This page collects calculated density and volume per atom for 13 crystals that contain sulfur. The calculations were carried out in Quantum ESPRESSO at the PBE level. The mean atomic mass is not a calculated result but follows from the formula.

\begin{tabular}{lrrrr}
\hline
crystal & structure & density (g/cm³) & mean atomic mass (u) & volume per atom (Å³) \\
\hline
Mg4SO3 & Pm-3m & 3.07 & 22.2 & 12.003 \\
SrBeS4 & P2\_1/c & 2.67 & 37.5 & 23.320 \\
MgNb2S6 & P4\_2/mnm & 3.46 & 44.7 & 21.463 \\
ZrCS & C2/m & 4.91 & 45.1 & 15.261 \\
Fe2SeS3 & Pm & 5.53 & 47.8 & 14.345 \\
ZrMoS4 & Cmmm & 4.14 & 52.6 & 21.068 \\
CdZnS2 & R-3m & 5.38 & 60.5 & 18.666 \\
Cd2BiAsS6 & P-31m & 4.51 & 70.1 & 25.839 \\
BaAg2SnS4 & I222 & 4.78 & 75.0 & 26.071 \\
ZnCd2HgSe2S2 & R3m & 5.57 & 89.1 & 26.553 \\
SnTeS & F-43m & 5.19 & 92.8 & 29.713 \\
CdPbS2 & R3m & 5.18 & 95.9 & 30.753 \\
Hg3TeSeS & Imm2 & 7.40 & 140.1 & 31.433 \\
\hline
\end{tabular}

When the crystals are compared by mean atomic mass, those with the higher values are mostly found to have a higher density too. BaAg2SnS4 and Fe2SeS3 go against this. Although the mean atomic mass of BaAg2SnS4 (75.0 u) is higher than that of Fe2SeS3 (47.8 u), a lower density is obtained for BaAg2SnS4: 4.78 g/cm³ against 5.53 g/cm³. The lower density of BaAg2SnS4 compared with Fe2SeS3 comes from the room its atoms take up: 26.071 Å³ per atom, against 14.345 Å³. Its atoms are heavier, but density is the mean atomic mass over the volume per atom, and here the difference in volume dominates.